Density of states near the Fermi level and mean nearest-neighbour distance in films that contain molybdenum

This table gives calculated values of the density of states near the Fermi level and mean nearest-neighbour distance for 12 films that contain molybdenum. The calculations were carried out with LDA in VASP.

| crystal | crystal structure | film | DOS within 0.2 eV of the Fermi level (states/eV per atom) | mean nearest-neighbour distance (Å) |
|---|---|---|---|---|
| MoSi2(001) | – | 8 Å, Si at the surface | 0.51 | 2.514 |
| AgPtMo2(001) | – | 10 Å, Ag at the surface | 1.06 | 2.688 |
| WMoGe2(10-10) | – | 8 Å, Ge at the surface | 0.72 | 2.493 |
| W3Mo(010) | Cmmm | 4.4 Å | 1.01 | 2.574 |
| MoSnO4(100) | Cmmm | 6.6 Å | 0.61 | 1.966 |
| TaMo4(110) | I4/m | 5.0 Å | 1.05 | 2.529 |
| IrMo(11-20) | WC type | 6.8 Å | 1.13 | 2.595 |
| Ti3Mo2Si5(010) | – | 10 Å, Mo at the surface | 0.89 | 2.601 |
| AlMoSi(001) | – | 8 Å, Al at the surface | 0.72 | 2.574 |
| WMoN2(100) | Pnnm | 7.3 Å | 0.42 | 2.090 |
| TiMoN2(10-10) | P-3m1 | 7.3 Å | 0.57 | 2.057 |
| MoSiGe(110) | I4mm | 11.4 Å | 0.54 | 2.554 |

The highest density of states near the Fermi level in the table belongs to IrMo(11-20) (1.13 states/eV per atom), while WMoN2(100) has the lowest (0.42 states/eV per atom). As a rule, though not without exceptions, the crystals whose density of states near the Fermi level is higher are also those whose mean nearest-neighbour distance is larger. Not every pair follows this rule. With 0.72 states/eV per atom against 0.54 states/eV per atom, WMoGe2(10-10) has a higher density of states near the Fermi level than MoSiGe(110), but its mean nearest-neighbour distance is smaller: 2.493 Å compared with 2.554 Å. Likewise, MoSnO4(100) has a higher density of states near the Fermi level than MoSi2(001) (0.61 states/eV per atom and 0.51 states/eV per atom, respectively), and yet its mean nearest-neighbour distance is smaller, with 1.966 Å compared with 2.514 Å.